The following table contains 9 films that contain gallium. For each, the mean nearest-neighbour distance and surface energy were computed with PET-OMAD-S in UPET.

| crystal | crystal structure | film | mean nearest-neighbour distance (Å) | surface energy (J/m²) |
|---|---|---|---|---|
| Ga2S3(010) | Cc | 12.6 Å | 2.243 | 0.48 |
| Ga3SbAsP(010) | Cm | 4.1 Å | 2.377 | 0.54 |
| Al2Ga2InP5(100) | Imm2 | 5.8 Å | 2.366 | 0.93 |
| AlGa2As3(010) | Cmc2_1 | 10.4 Å | 2.422 | 0.56 |
| GaInS3(11-20) | R3c | 12.7 Å | 2.295 | 0.20 |
| Li2Ga(010) | Cmcm | 4.7 Å | 2.663 | 1.05 |
| GaAgTeSe(010) | Cc | 12.9 Å | 2.510 | 0.27 |
| GaIn2As3(11-20) | P3m1 | 6.4 Å | 2.538 | 0.55 |
| Ga3Pt2(0001) | P-3m1 | 5.3 Å | 2.586 | 1.02 |

- In general, the mean nearest-neighbour distance is larger where the surface energy is higher, with some exceptions.
- One departure from the trend concerns Al2Ga2InP5(100) and GaAgTeSe(010). With a surface energy of 0.93 J/m², Al2Ga2InP5(100) lies above GaAgTeSe(010) at 0.27 J/m², but its mean nearest-neighbour distance, 2.366 Å, is smaller than that of GaAgTeSe(010), 2.510 Å.
- At the two ends of the range in surface energy are GaInS3(11-20), with 0.20 J/m², and Li2Ga(010), with 1.05 J/m².